A survey of effective hole mass, density, band gap and mean nearest-neighbour distance in crystals that contain chlorine

Listed below are 8 crystals that contain chlorine together with their effective hole mass, density, band gap and mean nearest-neighbour distance, as calculated with optB88-vdW in SIESTA.

| crystal | structure | hole mass (mₑ) | density (g/cm³) | band gap (eV) | mean nearest-neighbour distance (Å) |
|---|---|---|---|---|---|
| LiCl | rock salt | 1.4 | 2.1 | 6.4 | 2.573 |
| Ca2ZnCl6 | C2/m | 1.1 | 2.7 | 4.4 | 2.554 |
| Li3AgCl4 | Pm-3m | 0.6 | 2.9 | 1.8 | 2.673 |
| Na4Br3Cl | Pm-3m | 1.1 | 3.0 | 4.5 | 2.950 |
| KPbCl3 | cubic perovskite | 0.2 | 3.2 | 2.2 | 3.070 |
| CsGeI2Cl | Pmm2 | 0.1 | 4.3 | 0.8 | 2.951 |
| Sb2Te2ICl | P3m1 | 0.6 | 5.3 | 0.6 | 3.051 |
| PbCl2 | fluorite | 1.5 | 5.3 | 3.4 | 3.048 |

The effective hole mass and the band gap broadly go together: where the effective hole mass is larger, the band gap is usually larger as well. A counterexample is provided by PbCl2 and Na4Br3Cl. With an effective hole mass of 1.5 mₑ, PbCl2 lies above Na4Br3Cl at 1.1 mₑ, but its band gap, at 3.4 eV, is smaller than the 4.5 eV found for Na4Br3Cl. In this set, no crystal exceeds PbCl2 in effective hole mass (1.5 mₑ), and none falls below CsGeI2Cl (0.1 mₑ).